Values of mean nearest-neighbour distance and energy above the bulk in single layers that contain sulfur

The table lists the mean nearest-neighbour distance and energy above the bulk of 14 single layers that contain sulfur. All values come from calculations with rev-vdW-DF2 in VASP 6.6.1.

```json
[
  {"crystal": "NbS2", "mean nearest-neighbour distance (Å)": 2.4772, "energy above the bulk (J/m²)": 0.401},
  {"crystal": "Ni2P2Te3S3", "mean nearest-neighbour distance (Å)": 2.2418, "energy above the bulk (J/m²)": 0.341},
  {"crystal": "Sn2Se3S", "mean nearest-neighbour distance (Å)": 2.6707, "energy above the bulk (J/m²)": 0.295},
  {"crystal": "ZrNbTe2S2", "mean nearest-neighbour distance (Å)": 2.6138, "energy above the bulk (J/m²)": 0.428},
  {"crystal": "W2SnSe2S4", "mean nearest-neighbour distance (Å)": 2.4696, "energy above the bulk (J/m²)": 0.373},
  {"crystal": "ZrTaSe2S2", "mean nearest-neighbour distance (Å)": 2.5358, "energy above the bulk (J/m²)": 0.389},
  {"crystal": "Ge3TeSeS", "mean nearest-neighbour distance (Å)": 2.6112, "energy above the bulk (J/m²)": 0.938},
  {"crystal": "ZrSO", "mean nearest-neighbour distance (Å)": 2.2804, "energy above the bulk (J/m²)": 0.443},
  {"crystal": "TaNbPdS6", "mean nearest-neighbour distance (Å)": 2.4079, "energy above the bulk (J/m²)": 0.376},
  {"crystal": "In4TeSeS2", "mean nearest-neighbour distance (Å)": 2.6034, "energy above the bulk (J/m²)": 0.236},
  {"crystal": "BiSbS2I2", "mean nearest-neighbour distance (Å)": 2.7664, "energy above the bulk (J/m²)": 0.412},
  {"crystal": "Ge2Sb4Te5S3", "mean nearest-neighbour distance (Å)": 2.7707, "energy above the bulk (J/m²)": 0.418},
  {"crystal": "ZnSnS2", "mean nearest-neighbour distance (Å)": 2.4387, "energy above the bulk (J/m²)": 0.282},
  {"crystal": "NbWTe2S2", "mean nearest-neighbour distance (Å)": 2.5339, "energy above the bulk (J/m²)": 0.473}
]
```

The energy above the bulk ranges from 0.236 J/m² for In4TeSeS2 to 0.938 J/m² for Ge3TeSeS. Knowing the energy above the bulk of a crystal here says little about its mean nearest-neighbour distance.